Computed volume per atom and density across crystals that contain magnesium

Using VASP 6.6.1 with PBEsol, we computed the volume per atom and density for a set of 9 crystals that contain magnesium, listed in the table that follows. The mean atomic mass in the table is not a calculated result but follows directly from each formula.

| crystal | volume per atom (Å³) | density (g/cm³) | mean atomic mass (u) |
|---|---|---|---|
| MgBH5 (Immm) | 8.76 | 1.09 | 5.7 |
| CaMg (R-3m) | 31.74 | 1.68 | 32.2 |
| MgC2 (CdI2 type) | 8.35 | 3.20 | 16.1 |
| KMgI3 (cubic perovskite) | 38.04 | 3.88 | 88.8 |
| SrMg3O4 (P4/mmm) | 11.79 | 3.95 | 28.1 |
| MgCd (P4/mmm) | 20.64 | 5.50 | 68.4 |
| MgPbO2 (I-42d) | 15.98 | 6.84 | 65.9 |
| MgPbO2 (P4/mmm) | 13.15 | 8.32 | 65.9 |
| MgAu2Se2 (I4/mmm) | 20.98 | 9.12 | 115.2 |

The volume per atom spans from 8.35 Å³ for MgC2 up to 38.04 Å³ for KMgI3. As a rule, though not without exceptions, a crystal with a larger volume per atom in this table also has a higher mean atomic mass. An exception to this trend shows up with CaMg and MgCd. Although CaMg has the larger volume per atom of the two (31.74 Å³ against 20.64 Å³), its mean atomic mass is lower, at 32.2 u against 68.4 u.